# Effective electron mass and effective hole mass for a set of crystals of three elements

Table entries give the effective electron mass and effective hole mass for 6 crystals of three elements. These values come from MS2 calculations carried out in VASP. Structural relaxation preceded these calculations and was done with rev-vdW-DF2.

| crystal | electron mass (mₑ) | hole mass (mₑ) |
|---|---|---|
| SnPb2I6 (P3m1) | 0.40 | 1.25 |
| MoTeSe (P6_3mc) | 0.52 | 1.14 |
| AlB2N3 (Cm) | 1.37 | 1.08 |
| MgPbO2 (P4mm) | 0.31 | 0.89 |
| TiGeO3 (R-3) | 1.45 | 0.60 |
| Sc2TeSe2 (R3m) | 0.45 | 0.47 |

The effective hole mass and the effective electron mass appear to vary independently of each other within this set. The effective hole mass ranges from 0.47 mₑ for Sc2TeSe2 to 1.25 mₑ for SnPb2I6.